Formation energy and minimum optical phonon frequency of crystals of space group R32

Listed here are 17 crystals of space group R32 together with their formation energy and minimum optical phonon frequency, which were obtained from SevenNet-0 calculations in SevenNet 0.13.0.

| crystal | formation energy (eV/atom) | min. optical phonon at Γ (cm⁻¹) |
|---|---|---|
| SrZrAl2O6 | −3.0163 | −220.86 |
| BaZrAl2O6 | −2.8841 | −227.75 |
| ZrTi2PbO6 | −2.5397 | −205.45 |
| TaNbH2O6 | −1.9493 | −1667.25 |
| SrAl2PbO6 | −2.3126 | −131.02 |
| SrHfAl2O6 | −3.0448 | −234.04 |
| LaYSc2O6 | −3.5142 | −153.47 |
| NaLiNb2O6 | −2.4447 | −200.18 |
| YScO3 | −3.5361 | 152.71 |
| YTlO3 | −2.1114 | 94.57 |
| NaLiNb2S6 | −0.8369 | −161.91 |
| SrTiAl2O6 | −2.8406 | −310.45 |
| SrSc2ZrO6 | −3.2503 | −242.81 |
| GaAg3O3 | −0.4969 | −111.86 |
| CaAl2SnO6 | −2.5155 | −201.20 |
| CsLiNb2O6 | −2.2588 | −263.87 |
| Ba3Cd3SiGe2 | −0.4783 | 44.76 |

Within this set, the formation energy does not follow the minimum optical phonon frequency in any obvious way. Among these crystals, Ba3Cd3SiGe2 has the highest formation energy, −0.4783 eV/atom, and YScO3 the lowest formation energy, −3.5361 eV/atom.

Splitting the table into the 3 crystals that contain scandium and the rest gives mean values of formation energy of −3.4335 eV/atom and −2.1236 eV/atom, respectively. Each step down the group in SrTiAl2O6 −2.8406 eV/atom, SrZrAl2O6 −3.0163 eV/atom, SrHfAl2O6 −3.0448 eV/atom is accompanied by a decrease in the formation energy. In the table of phonon frequencies, imaginary modes are listed as negative values. Their presence shows that the structure, as given, is not stable.